### Table: formation energy and mean nearest-neighbour distance for crystals that contain oxygen

Runs with SevenNet-0+D3(BJ) in SevenNet give the formation energy and mean nearest-neighbour distance of 8 crystals that contain oxygen shown below. The calculations do not produce the mean atomic mass. The formula determines it. Some of these crystals exist only on paper. Whether each can be made lies outside what these calculations show.

| crystal | structure | formation energy (eV/atom) | mean atomic mass (u) | mean nearest-neighbour distance (Å) |
|---|---|---|---|---|
| Bi2O3 | Pccn | -1.29 | 93 | 2.15 |
| HfO2 | P4_2/nmc | -3.61 | 70 | 2.07 |
| ZrTi2Pb3O9 | Cmmm | -2.41 | 64 | 2.10 |
| ZnCd2O3 | Cmc2_1 | -1.19 | 56 | 2.06 |
| YGa2BiO6 | R3 | -2.20 | 53 | 2.03 |
| K2TaNbO6 | P4mm | -2.65 | 45 | 2.13 |
| GaBP2O8 | P-4 | -2.24 | 23 | 1.54 |
| Li4GeS2O2 | Cmcm | -1.54 | 22 | 2.00 |

The largest mean nearest-neighbour distance belongs to Bi2O3 (2.15 Å), the smallest to GaBP2O8 (1.54 Å). Crystals with a larger mean nearest-neighbour distance tend to have a higher mean atomic mass as well. Compare K2TaNbO6 with HfO2: the mean nearest-neighbour distance of K2TaNbO6 is larger at 2.13 Å (against 2.07 Å), but its mean atomic mass of 45 u is lower than the 70 u of HfO2. The crystals Bi2O3 and K2TaNbO6 have nearly the same mean nearest-neighbour distance, 2.15 Å and 2.13 Å, but clearly different mean atomic masses, 93 u and 45 u.